### Volume per atom and lattice parameter c of crystals of the NiAs type, a worked exercise

The table below lists the volume per atom and lattice parameter c of 12 crystals of the NiAs type, all calculated with PET-OMAD-S in UPET.

```
crystal  volume per atom (Å³)  c (Å)
PbS                     26.07   7.24
LiI                     25.49   6.85
SiPb                    24.71   7.21
SiSn                    22.14   6.92
PdSn                    19.72   5.49
GaSi                    17.77   5.61
SiGe                    17.59   5.83
ScS                     17.37   6.34
PtSi                    15.68   5.28
PdS                     15.65   5.61
AlCu                    15.08   4.80
BP                      10.15   4.99
```

The lattice parameter c and the volume per atom broadly rise together: the crystals with a larger lattice parameter c are, for the most part, those with a larger volume per atom. Compare ScS with PdSn. The lattice parameter c of ScS is larger (6.34 Å against 5.49 Å), while its volume per atom is smaller (17.37 Å³ against 19.72 Å³). Down one group of the periodic table the lattice parameter c rises at every step: SiGe 5.83 Å, SiSn 6.92 Å, SiPb 7.21 Å. The largest lattice parameter c in the table belongs to PbS, at 7.24 Å, and the smallest to AlCu, at 4.80 Å.